# Films with (110) faces: minimum direct gap and electron affinity

Calculated values of minimum direct gap and electron affinity follow for 12 films with (110) faces. Method: PW91. Program: GPAW. The crystal structures were relaxed beforehand with PBEsol.

| crystal | crystal structure | film | minimum direct gap (eV) | electron affinity (eV) |
|---|---|---|---|---|
| HfTiO4(110) | I4_1md | 9.4 Å | 2.9 | 4.8 |
| Pb2SeS(110) | P4/mmm | 12.0 Å | 0.9 | 3.5 |
| BeTe(110) | – | 12 Å, Te at the surface | 2.2 | 3.6 |
| ScAlGaN3(110) | I4mm | 8.6 Å | 1.6 | 2.7 |
| BN(110) | zinc blende | 3.8 Å | 0.7 | 5.8 |
| BiVO4(110) | I4_1/amd | 7.7 Å | 2.1 | 5.3 |
| In2PN(110) | – | 8 Å, N at the surface | 0.4 | 4.7 |
| K3Sb(110) | Fm-3m | 11.9 Å | 0.4 | 2.3 |
| CdTe(110) | zinc blende | 13.8 Å | 1.2 | 4.0 |
| InP(110) | – | 8 Å, P at the surface | 1.3 | 4.0 |
| InAlSb2(110) | I-42d | 9.0 Å | 1.2 | 4.0 |
| Ga2InN3(110) | Cmc2_1 | 9.9 Å | 1.1 | 4.5 |

The minimum direct gap does not follow the electron affinity in any clear way in this set.